The table below lists the volume per atom, minimum optical phonon frequency, density and maximum zone-centre phonon frequency without LO shift of 12 crystals that contain magnesium, which I calculated with CHGNet 0.3.0 in the chgnet package.

| crystal | structure | volume per atom (Å³) | min. optical phonon at Γ (cm⁻¹) | density (g/cm³) | max. phonon at Γ, no LO shift (cm⁻¹) |
|---|---|---|---|---|---|
| MgAg3 | Cu3Au type | 18.13 | 72.61 | 7.964 | 154.69 |
| MgNiBi | half-Heusler | 20.50 | 82.26 | 7.884 | 163.54 |
| MgHgW2O8 | P2 | 12.77 | 44.53 | 7.811 | 782.66 |
| MgTaO3 | cubic perovskite | 12.88 | -275.29 | 6.531 | 503.65 |
| MgZnTe2O8 | P2 | 11.52 | 90.43 | 5.680 | 696.40 |
| MgZn4CdO6 | P3m1 | 13.11 | 37.78 | 5.217 | 536.48 |
| MgZn5Te3Se3 | P3m1 | 27.17 | 10.97 | 4.945 | 249.40 |
| MgIn | WC type | 23.97 | 60.16 | 4.819 | 118.83 |
| Sr4MgCr3O10 | I-4m2 | 13.24 | -61.54 | 4.812 | 563.31 |
| MgZn | Pmma | 18.03 | 36.18 | 4.131 | 204.33 |
| MgCoO2 | P3m1 | 12.26 | 73.83 | 3.901 | 440.89 |
| LiMg | WC type | 21.17 | 126.53 | 1.226 | 275.03 |

There is no clear tendency linking density and volume per atom among these entries. For the density I divide the mean atomic mass (in u) by the volume per atom (in Å³) and multiply by 1.6605, which gives g/cm³. Of all entries, MgAg3 comes out with the highest density (7.964 g/cm³). The lowest density is that of LiMg, at 1.226 g/cm³. In the table of phonon frequencies, a negative value stands for an imaginary frequency, and that tells me the structure is not stable in this form.